Listed are 19 crystals that contain germanium together with their band gaps. The numbers come from calculations with HSE06@PBE, run in GPAW. Structures were relaxed with PBEsol first, and the properties were then calculated on those fixed structures with a different method. The mean atomic mass column is derived from the formula and is not a computed property.

| crystal | structure | mean atomic mass (u) | band gap (eV) |
|---|---|---|---|
| La3GeI5 | P-1 | 125 | 0.86 |
| CsGeCl3 | R3m | 62 | 1.85 |
| K2GeAs2 | Ibam | 60 | 1.53 |
| GeSn5N8 | Pm | 56 | 1.42 |
| MgGe2PbN4 | Cm | 54 | 2.00 |
| Ba2ZrGeO6 | Fm-3m | 53 | 5.76 |
| GeSn2N4 | I-42d | 52 | 1.72 |
| HfGeSn2O8 | P-4m2 | 51 | 4.67 |
| Ca2Ge | antifluorite | 51 | 1.08 |
| Cd2SiGeN4 | P2_1 | 48 | 2.55 |
| SrCaHfGeO6 | F-43m | 47 | 6.42 |
| Zr2GeSnO8 | Amm2 | 42 | 3.15 |
| ZrGeO4 | Cmmm | 38 | 3.23 |
| Si2Ge3SnN8 | C2 | 36 | 3.36 |
| Mg4HfGeO8 | P3m1 | 34 | 5.24 |
| ZrSiGe2O8 | Cmmm | 33 | 4.04 |
| ZrSi3Ge2N8 | C2 | 31 | 3.23 |
| Si6GeSnO16 | C2 | 26 | 5.88 |
| Si5GeN8 | Cc | 23 | 5.65 |

At 6.42 eV, SrCaHfGeO6 tops the table in band gap, while La3GeI5 sits at the bottom with 0.86 eV. As a rough rule in this set, the larger the band gap, the lower the mean atomic mass, with some pairs breaking the pattern. Compare Ba2ZrGeO6 with ZrGeO4. The band gap is 5.76 eV for Ba2ZrGeO6 and 3.23 eV for ZrGeO4, so Ba2ZrGeO6 has the larger band gap. Even so, its mean atomic mass is higher: 53 u against 38 u. There is also an exception in SrCaHfGeO6 relative to ZrSi3Ge2N8. Its band gap of 6.42 eV is larger than the 3.23 eV of ZrSi3Ge2N8, but its mean atomic mass of 47 u is higher than ZrSi3Ge2N8's 31 u. Averaged over the 8 crystals that contain oxygen, the band gap is 4.80 eV, compared with 2.30 eV for the rest.